**Calculated elastic constant C11 and Young's modulus for crystals of four elements**

The table below lists elastic constant C11 and Young's modulus for 16 crystals of four elements. All values are calculated, using MACE-MPA-0 in MACE.

\begin{tabular}{lrrr}
\hline
crystal & structure & C11 (GPa) & Young's modulus (GPa) \\
\hline
Ba4Hf5PbO15 & P4/mmm & 305 & 236.46 \\
Ba2HfTiO6 & P4/mmm & 299 & 247.30 \\
LaTi2TaO8 & I-4m2 & 290 & 72.04 \\
Zn2FeRu3Si2 & I4mm & 288 & 206.34 \\
La2Si3N4O3 & P-42\_1m & 286 & 208.36 \\
Mn2FeSnC & P4/mmm & 259 & 192.16 \\
BaCaNb2O6 & P4mm & 237 & 168.16 \\
MnFe2Co2Ni & P4/mmm & 223 & 188.79 \\
InCuIr4O8 & F-43m & 154 & 35.87 \\
GaInAsN & R3m & 130 & 76.68 \\
ScNbBr2N2 & P-6m2 & 107 & 43.65 \\
Zn4CdSeS4 & R3m & 97 & 67.87 \\
Zn4HgSe2S3 & R3m & 93 & 62.33 \\
La2AgAu4Pb & R-3m & 87 & 33.38 \\
Zn3Cd2Se2S3 & R3m & 84 & 55.81 \\
Li2GaInS4 & I-4 & 59 & 55.56 \\
\hline
\end{tabular}

Crystals with a higher elastic constant C11 mostly have a higher Young's modulus as well. It's a tendency, not a rule. Zn4HgSe2S3 and InCuIr4O8 are a counterexample. With 154 GPa against 93 GPa, InCuIr4O8 has the higher elastic constant C11. But its Young's modulus is lower: 35.87 GPa, against 62.33 GPa for Zn4HgSe2S3. I split the table. The 4 crystals that contain sulfur average 83 GPa in elastic constant C11. The remaining ones average 222 GPa. For La2Si3N4O3 the elastic constant C11 is 286 GPa, for LaTi2TaO8 it is 290 GPa, so nearly the same. The Young's modulus is 208.36 GPa for La2Si3N4O3 but 72.04 GPa for LaTi2TaO8.

Calculations like these cannot show that every crystal here can be made. Some of them are only known on paper.